Electron affinity and ionisation energy computed for a set of films that contain gallium

Each of the 8 films that contain gallium in the table was calculated with PBE in CP2K 2026.2, and the table gives the resulting electron affinity and ionisation energy. Structural relaxation was carried out in advance with PBEsol, and the values were calculated for those structures.

| crystal | crystal structure | film | electron affinity (eV) | ionisation energy (eV) |
|---|---|---|---|---|
| GaF3(10-10) | R-3c | 7.2 Å | 5.9 | 9.6 |
| Ga5Sb2As2P(11-20) | R3m | 8.2 Å | 4.0 | 4.8 |
| Al2GaSb3(11-20) | P3m1 | 4.4 Å | 3.7 | 5.0 |
| Ga2AsP(010) | Cm | 5.9 Å | 4.5 | 5.5 |
| Ga2InAs2P(100) | I-4m2 | 8.1 Å | 4.0 | 4.9 |
| AlGaInN3(010) | Cm | 9.7 Å | 4.2 | 5.4 |
| Ga2CO(11-20) | R3m | 6.6 Å | 5.0 | 5.2 |
| Ga5As3P2(11-20) | R3m | 7.9 Å | 3.9 | 5.0 |

The largest electron affinity in the table belongs to GaF3(10-10) (5.9 eV), the smallest to Al2GaSb3(11-20) (3.7 eV). As a rule, though not without exceptions, the electron affinity is larger for crystals whose ionisation energy is higher. The comparison of Al2GaSb3(11-20) with Ga5Sb2As2P(11-20) runs against the tendency: the ionisation energy of Al2GaSb3(11-20) is higher (5.0 eV against 4.8 eV), whereas its electron affinity is smaller (3.7 eV against 4.0 eV).